**Results for crystals of space group P-6m2: elastic constant C33, elastic constant C11, Young's modulus and elastic constant C12**

This table gives the elastic constant C33, elastic constant C11, Young's modulus and elastic constant C12 for 15 crystals of space group P-6m2. The values come from calculations with MACE-MPA-0, done in MACE.

```
crystal,C33 (GPa),C11 (GPa),Young's modulus (GPa),C12 (GPa)
Tl3BrCl2,34.24,22.1,13.52,17
Sc2GaInSe6,69.56,74.0,35.81,62
Mg3ZnSe4,65.48,77.3,50.19,56
Sc2ZnSiO6,88.24,204.7,90.75,152
Cu3Pd3Sn2,192.35,158.6,104.26,86
La2FeBiO6,158.65,175.4,107.16,115
Al3Cu3Ir2,278.35,238.3,116.98,165
Cr3Co3Ge2,337.85,258.6,161.71,148
Y2ScAlO6,227.10,213.2,171.78,113
MnCo3,363.36,321.4,235.59,148
AlGaW4C2,296.32,328.0,243.74,154
CoRu2Mo,495.24,427.4,283.62,216
CoIrRu2,545.88,598.2,441.90,214
NbCrMo2N4,774.84,626.3,456.64,259
W2MoN3,932.95,734.5,543.86,370
```

Most crystals with a higher Young's modulus also have a higher elastic constant C11. The rule is not strict. The tendency fails for Cu3Pd3Sn2 and Sc2ZnSiO6. Of the two, Cu3Pd3Sn2 has the higher Young's modulus, with 104.26 GPa against 90.75 GPa. But the elastic constant C11 of Cu3Pd3Sn2 is lower: 158.6 GPa against 204.7 GPa. The Young's modulus ranges from 13.52 GPa for Tl3BrCl2 to 543.86 GPa for W2MoN3. Among the crystals, 3 contain molybdenum. Their mean Young's modulus is 428.04 GPa, against 147.78 GPa for the rest.